The density, volume per atom and minimum direct gap of 13 crystals of space group Cmcm are given in the table. All of them were obtained from calculations with PBEsol in VASP.

\begin{tabular}{lrrr}
\hline
crystal & density (g/cm³) & volume per atom (Å³) & minimum direct gap (eV) \\
\hline
NaSbO3 & 5.52 & 11.6 & 0.997 \\
CuAgO & 7.83 & 13.2 & 1.000 \\
AgBiSCl2 & 6.00 & 23.3 & 1.051 \\
K2CuP & 2.82 & 25.4 & 1.158 \\
CsInCl2 & 3.88 & 34.1 & 1.433 \\
Ti3N2O3 & 4.03 & 11.3 & 1.570 \\
BaCdSO & 5.88 & 21.0 & 1.612 \\
MgCrO4 & 3.21 & 12.1 & 2.411 \\
MgAgPO4 & 4.86 & 11.1 & 2.625 \\
VGaO4 & 4.43 & 11.5 & 3.187 \\
Li4TiO4 & 2.61 & 9.9 & 4.673 \\
NaClO4 & 2.51 & 13.5 & 5.927 \\
NaBH4 & 1.09 & 9.6 & 6.360 \\
\hline
\end{tabular}

On the whole, the density goes down as the minimum direct gap goes up: where the minimum direct gap is larger, the density is mostly lower. Compare MgAgPO4 with K2CuP: the minimum direct gap is 2.625 eV for MgAgPO4 and 1.158 eV for K2CuP, so MgAgPO4 has the larger minimum direct gap. Even so, its density of 4.86 g/cm³ is higher than the 2.82 g/cm³ of K2CuP.